## Calculated defect formation energy and density of states near the Fermi level of nitrogen vacancies

Using PBE as implemented in SIESTA 5.4.2, we obtain the defect formation energy and density of states near the Fermi level of 12 nitrogen vacancies, shown in the table.

| crystal | crystal structure | defect | defect formation energy (eV) | DOS within 0.4 eV of the Fermi level (states/eV per atom) |
|---|---|---|---|---|
| Ti2AlN | P6_3/mmc | N vacancy, cell of 31 atoms | 5.0 | 0.556 |
| TaNbN | P31m | N vacancy (site 1 of 2), cell of 26 atoms | 3.6 | 0.506 |
| Zr2Hf2N3 | R3m | N vacancy (next to 6 Zr), cell of 27 atoms | 4.1 | 0.479 |
| Mn2HN | R-3m | N vacancy, cell of 27 atoms | 1.1 | 0.617 |
| MoN | P6_3/mmc | N vacancy, cell of 31 atoms | 0.4 | 0.449 |
| Ti5CN4 | R-3m | N vacancy (site 2 of 2), cell of 39 atoms | 3.0 | 0.389 |
| Zr2TiN3 | P-3m1 | N vacancy (next to 6 Zr), cell of 23 atoms | 3.6 | 0.401 |
| Ti5SnN6 | C2/m | N vacancy (next to 2 Sn and 4 Ti), cell of 23 atoms | 1.3 | 0.462 |
| Zr2Hf3N5 | R-3m | N vacancy (site 2 of 3), cell of 29 atoms | 3.5 | 0.331 |
| TiTaCN | R3m | N vacancy, cell of 27 atoms | 2.3 | 0.368 |
| ZrN | rock salt | N vacancy, cell of 31 atoms | 3.6 | 0.355 |
| Ti3CN2 | P-3m1 | N vacancy, cell of 23 atoms | 3.0 | 0.372 |

The density of states near the Fermi level ranges from 0.331 states/eV per atom for the N vacancy in Zr2Hf3N5 to 0.617 states/eV per atom for the N vacancy in Mn2HN. Knowing the defect formation energy of a crystal here says little about its density of states near the Fermi level. For the 3 crystals that contain carbon, we find a mean density of states near the Fermi level of 0.376 states/eV per atom. The remaining crystals average 0.462 states/eV per atom. We treat the defects as neutral and take the pure elements as the reservoirs for exchanged atoms.